Films that contain tantalum and their density of states near the Fermi level and work function

This table covers 14 films that contain tantalum. For each crystal it gives the density of states near the Fermi level and work function. The values come from calculations with r2SCAN in the unnamed code. Before these calculations, all structures were relaxed with PBEsol.

| crystal | crystal structure | film | DOS within 0.2 eV of the Fermi level (states/eV per atom) | work function (eV) |
|---|---|---|---|---|
| Ta2NbTe6(010) | C2/m | 7.2 Å | 0.52 | 5.0 |
| TiTaAl2Ru4(11-20) | R-3m | 6.4 Å | 0.58 | 4.6 |
| HfTa4C5(100) | C2/m | 4.6 Å | 0.49 | 4.5 |
| TaNbSe8(100) | P422 | 5.9 Å | 0.33 | 4.4 |
| TaNbAl6(010) | C2/m | 7.7 Å | 0.52 | 4.4 |
| TaWN2(010) | Cm | 7.6 Å | 0.29 | 3.9 |
| TaNb3N4(100) | Imm2 | 4.4 Å | 0.62 | 4.1 |
| HfTaNbC3(11-20) | P3m1 | 4.8 Å | 0.51 | 3.8 |
| Ta2V3CN4(110) | I4/mmm | 4.2 Å | 0.66 | 3.3 |
| Ti2Ta5W5Mo3(100) | – | 8 Å, Ti at the surface | 0.94 | 3.7 |
| TaW6(001) | C2/m | 14.0 Å | 0.52 | 4.1 |
| TiTaC(110) | Imma | 6.5 Å | 0.57 | 4.0 |
| TiTa2NbO8(010) | Imm2 | 6.9 Å | 0.25 | 3.7 |
| Ta2N(10-10) | P-31m | 13.7 Å | 0.52 | 4.2 |

No crystal in the table has a density of states near the Fermi level above that of Ti2Ta5W5Mo3(100), which is 0.94 states/eV per atom. No crystal has one below that of TiTa2NbO8(010), which is 0.25 states/eV per atom. In this table the density of states near the Fermi level and the work function show no clear relation.